### Values of change in volume per atom, maximum gap near the Fermi level and distance to the site's neighbours in point defects in crystals that contain silicon

For 12 point defects in crystals that contain silicon, we calculated the change in volume per atom, maximum gap near the Fermi level and distance to the site's neighbours with SCAN, using VASP. The results are collected in the table below.

```
crystal    crystal structure                                        defect  change in volume (%)  max. gap near the Fermi level (eV)  mean distance to neighbours (Å)
Si3N4                  I-43d                     S-doped, cell of 28 atoms                   4.7                                3.52                             2.11
SiC                     Imm2  25% N, −3% biaxial strain in the (110) plane                  -0.9                                1.55                             1.87
SiGe                     R3m                    Bi-doped, cell of 42 atoms                   1.6                                0.38                             2.68
Mg2Si           antifluorite                     P-doped, cell of 24 atoms                  -1.0                                0.22                             2.77
RuSi                   P2_13                                        25% Fe                  -4.2                                0.29                             2.63
SiSn                     R3m                                      4.76% Al                   0.2                                0.22                             2.63
Si5Sn                   P3m1                                         5% Ga                   0.2                                0.23                             2.41
Si5Ge                   Imm2                                        20% As                   1.3                                0.82                             2.41
SiSnC2                  P3m1                                        25% Ga                   2.4                                0.99                             2.05
Ti2Si3C5                 R3m                                       6.67% N                  -0.6                                0.95                             1.94
SiGe2SnO8               Imm2                                         25% B                   0.5                                2.01                             1.91
SnSiO4                  Cmmm                                       12.5% N                   1.8                                1.81                             2.06
```

Broadly, where the distance to the site's neighbours is larger, the maximum gap near the Fermi level is smaller. One exception is given by S-doped Si3N4 and SiC with 25% N: the distance to the site's neighbours is larger for S-doped Si3N4 (2.11 Å) than for SiC with 25% N (1.87 Å), while the maximum gap near the Fermi level is larger for S-doped Si3N4 (3.52 eV) than for SiC with 25% N (1.55 eV). The distance to the site's neighbours ranges from 1.87 Å for SiC with 25% N to 2.77 Å for P-doped Mg2Si. The mean distance to the site's neighbours is 1.95 Å among the 3 entries that contain carbon and 2.40 Å among those that do not.